### Crystals of space group Cmc2_1: volume per atom, formation energy and minimum direct gap

The table below lists the volume per atom, formation energy and minimum direct gap of 9 crystals of space group Cmc2_1, as calculated with PBE in CP2K 2026.2.

```
crystal	volume per atom (Å³)	formation energy (eV/atom)	minimum direct gap (eV)
BaCa2Sb2	36.9	-1.05	0.600
BaCa2As2	31.6	-1.13	0.955
BaCa2P2	29.5	-1.09	1.024
ZrSiO4	23.8	-2.96	4.974
Ti2SN2	18.4	-1.30	1.333
Ti2N2O	16.7	-1.84	2.099
ScIn2N3	15.7	-0.52	1.651
AlIn2N3	14.2	-0.37	0.896
LaTaO4	13.9	-3.26	3.675
```

In most cases, the crystals whose formation energy is higher are those whose minimum direct gap is smaller. One exception is ScIn2N3. Its formation energy of -0.52 eV/atom exceeds the -1.13 eV/atom of BaCa2As2, while its minimum direct gap, at 1.651 eV, is larger than that of BaCa2As2, at 0.955 eV. The series BaCa2P2 1.024 eV, BaCa2As2 0.955 eV, BaCa2Sb2 0.600 eV differs only in one element, taken from successive rows of the same group. Along it, the minimum direct gap decreases throughout. As a rule, PBE gives slightly too large volumes and therefore slightly too low densities.